## Crystals that contain thallium compared by density and volume per atom

The table lists density and volume per atom for 13 crystals that contain thallium, all calculated with PBE in the unnamed plane-wave code.

```
crystal        structure  density (g/cm³)  volume per atom (Å³)
Na3TlTe3           Pm-3m             4.33                  35.9
Tl2SnCl6           Fm-3m             4.53                  30.1
Li3TlTe3           Pm-3m             4.62                  31.2
CsTlPtBr3Cl3         R3m             4.84                  33.5
RbTl5BrCl5          Pmmm             5.24                  36.0
In2Tl2CdAs4Se        R3m             6.11                  30.7
La3Mg3GaTl2          P-6             6.42                  27.8
LiInTl2F6          Fm-3m             6.79                  15.8
ZnTlCuSb2           Pmmm             7.40                  25.9
ErTlTeSe             R3m             7.48                  32.1
Tl2Cd2CuO6        I4/mmm             8.50                  14.1
Tl2CuPb2O6        I4/mmm             9.55                  15.5
TlPt5Pb           P4/mmm            17.39                  18.9
```

On the whole, the crystals with a larger volume per atom are those with a lower density, with some exceptions. Against the trend, the density of RbTl5BrCl5 (5.24 g/cm³) is higher than that of Tl2SnCl6 (4.53 g/cm³), even though the volume per atom of RbTl5BrCl5 is larger, 36.0 Å³ against 30.1 Å³. Comparing mean atomic masses, 113.71 u for RbTl5BrCl5 and 82.24 u for Tl2SnCl6, shows why RbTl5BrCl5 is the denser crystal despite its larger volume per atom. Density is mean atomic mass divided by volume per atom, and here the mass difference wins. Looking at the density alone, the range runs from 4.33 g/cm³ for Na3TlTe3 to 17.39 g/cm³ for TlPt5Pb.

Calculations of this kind do not show whether all of these crystals can be made, and some of them exist only on paper.